Here we report calculated effective hole mass, band gap and mean nearest-neighbour distance for 6 sheets that contain iodine. All values come from r2SCAN calculations run in the unnamed plane-wave code.

```
crystal      hole mass (mₑ)  band gap (eV)  mean nearest-neighbour distance (Å)
Zr8IBrN8Cl6            0.50           2.24                               2.3229
Zr4IN4Cl3              0.51           2.23                               2.3325
HfTe2I2                1.96           1.41                               2.8435
ZrTe2I2                1.94           1.29                               2.8579
YTe2I2                 3.21           1.26                               2.8752
LaTe2I2                3.71           1.35                               2.9695
```

Crystals with a larger effective hole mass mostly show a larger mean nearest-neighbour distance too, although not every pair need follow this. The trend does not hold for HfTe2I2 and ZrTe2I2. Although the effective hole mass of HfTe2I2 is larger (1.96 mₑ versus 1.94 mₑ), its mean nearest-neighbour distance (2.8435 Å) is smaller than that of ZrTe2I2 (2.8579 Å). At the top end of the mean nearest-neighbour distance values sits LaTe2I2 with 2.9695 Å. At the bottom end is Zr8IBrN8Cl6 with 2.3229 Å.